For 13 crystals that contain phosphorus, the density, longitudinal speed of sound and Young's modulus given below were calculated with r2SCAN using the unnamed code.

| crystal | density (g/cm³) | longitudinal speed of sound (km/s) | Young's modulus (GPa) |
|---|---|---|---|
| Na3P (ReO3 type) | 1.01 | 4.84 | 17.69 |
| Mg3P2 (P-3m1) | 2.30 | 6.79 | 78.89 |
| Al4SbAsP2 (Pm) | 3.28 | 6.38 | 110.05 |
| ZnP4 (P2_1/c) | 3.42 | 5.95 | 101.54 |
| Al3CuP2Te2 (P-4m2) | 4.04 | 5.46 | 93.06 |
| Al3In3Sb2AsP3 (Pmm2) | 4.44 | 4.97 | 87.66 |
| Li4Zn4As3P (P-43m) | 4.51 | 5.35 | 117.37 |
| In3AsP2 (I-4m2) | 5.00 | 4.64 | 83.29 |
| ZnGeSbP (I2_12_12_1) | 5.04 | 4.84 | 99.54 |
| MoP2 (Cmc2_1) | 5.92 | 7.82 | 325.92 |
| FePI (Pmn2_1) | 6.48 | 5.19 | 156.39 |
| W2PN3 (Cm) | 11.08 | 6.87 | 424.54 |
| Ta2AsP (P-6m2) | 11.73 | 5.56 | 308.29 |

A higher Young's modulus tends to go with a higher density. Although the Young's modulus of Al4SbAsP2 is higher than that of In3AsP2 (110.05 GPa against 83.29 GPa), its density is lower (3.28 g/cm³ against 5.00 g/cm³). Among these crystals the density is highest for Ta2AsP (11.73 g/cm³) and lowest for Na3P (1.01 g/cm³).